This table gives the minimum optical phonon frequency, band gap, volume per atom and maximum zone-centre phonon frequency without LO shift for 7 crystals of three elements. The values come from calculations with PBEsol, done in VASP.

```
crystal  structure  min. optical phonon at Γ (cm⁻¹)  band gap (eV)  volume per atom (Å³)  max. phonon at Γ, no LO shift (cm⁻¹)
Li3NbO4      I-42m                            245.2           5.31                11.311                                 807.3
ZrTiO4      I4_1/a                            123.9           3.14                10.630                                 760.0
Zr2PC       P4/mmm                            123.0           0.00                15.451                                 452.1
Na2MoO4     spinel                            112.8           4.43                13.410                                 891.3
B3SbAs2       P3m1                             97.6           0.61                15.066                                 693.6
SrMg2Tl     P4/mmm                             66.7           0.00                28.752                                 203.9
BaHgSe2       R-3m                             50.3           1.72                43.364                                 254.8
```

The band gap and the maximum zone-centre phonon frequency without LO shift tend to rise together. Where the band gap is larger, the maximum zone-centre phonon frequency without LO shift is mostly higher too. Li3NbO4 and Na2MoO4 go against this tendency. The band gap of Li3NbO4 is larger, 5.31 eV against 4.43 eV. Yet its maximum zone-centre phonon frequency without LO shift is lower, 807.3 cm⁻¹ against 891.3 cm⁻¹. The band gap averages 4.29 eV over the 3 crystals that contain oxygen. Over the rest it averages 0.58 eV. With PBEsol, band gaps usually come out smaller than in measurement.